Calculated formation energy and volume per atom of crystals that contain boron

Using GPAW, I obtained the formation energy and volume per atom of 10 crystals that contain boron at the PBEsol level. These calculated values are listed in the table. I obtained the mean atomic mass from the chemical formula alone, not from the calculations.

| crystal | structure | formation energy (eV/atom) | volume per atom (Å³) | mean atomic mass (u) |
|---|---|---|---|---|
| ScB12 | Fm-3m | -0.22 | 7.714 | 13.4 |
| B4PN3 | P-43m | -0.64 | 7.267 | 14.5 |
| Al2B2PN3 | Pm | -0.57 | 9.598 | 18.6 |
| Cr3B4 | Immm | -0.51 | 7.800 | 28.5 |
| InBN2 | R3 | -0.17 | 12.251 | 38.4 |
| InBC | P6_3/mmc | 0.43 | 11.952 | 45.9 |
| Sc6SiSnB | P-6 | -0.50 | 19.384 | 47.5 |
| Rb2KTa3B2O12 | Amm2 | -2.67 | 13.316 | 48.3 |
| AgGeB | P6_3/mmc | 0.56 | 14.810 | 63.8 |
| Ta5SiB2 | I4/mcm | -0.72 | 13.806 | 119.3 |

In this set, the volume per atom is largest for Sc6SiSnB and smallest for B4PN3, at 19.384 Å³ and 7.267 Å³ respectively. I observe a general tendency for the volume per atom to be larger in crystals whose mean atomic mass is higher, with some exceptions. I find a departure from this tendency in Ta5SiB2 and Sc6SiSnB. The mean atomic mass is 119.3 u for Ta5SiB2 and 47.5 u for Sc6SiSnB, so it is higher for Ta5SiB2, yet the volume per atom of Ta5SiB2, 13.806 Å³, is smaller than the 19.384 Å³ of Sc6SiSnB.